Below are calculated values of the shear modulus, Debye temperature, lattice parameter a and bulk modulus for 13 crystals with the fcc structure. The method is PET-MAD-S 1.6, and the program is UPET.

| crystal | shear modulus (GPa) | elastic Debye temperature (K) | a (Å) | bulk modulus (GPa) |
|---|---|---|---|---|
| Ti | 20.2 | 274 | 4.14 | 85.98 |
| Rh | 147.4 | 475 | 3.80 | 238.30 |
| Zr | 16.5 | 188 | 4.55 | 72.50 |
| Fe | 150.1 | 615 | 3.40 | 246.75 |
| Sc | 20.0 | 295 | 4.67 | 45.33 |
| Pd | 39.3 | 248 | 3.91 | 174.19 |
| Ag | 30.1 | 221 | 4.12 | 83.93 |
| Ir | 181.9 | 388 | 3.85 | 273.43 |
| Ru | 152.9 | 487 | 3.79 | 254.93 |
| Y | 17.5 | 205 | 5.11 | 35.36 |
| Pt | 29.0 | 159 | 3.95 | 214.79 |
| Cu | 44.2 | 325 | 3.58 | 131.94 |
| Ca | 10.8 | 249 | 5.57 | 17.69 |

As a tendency, the shear modulus is higher in crystals whose Debye temperature is higher. This does not hold for every pair. Ca and Pt go against this tendency. The Debye temperature of Ca is higher, 249 K against 159 K. Yet its shear modulus is lower, 10.8 GPa against 29.0 GPa. The Debye temperature of Fe is 615 K, the highest in the table. The Debye temperature of Pt is 159 K, the lowest.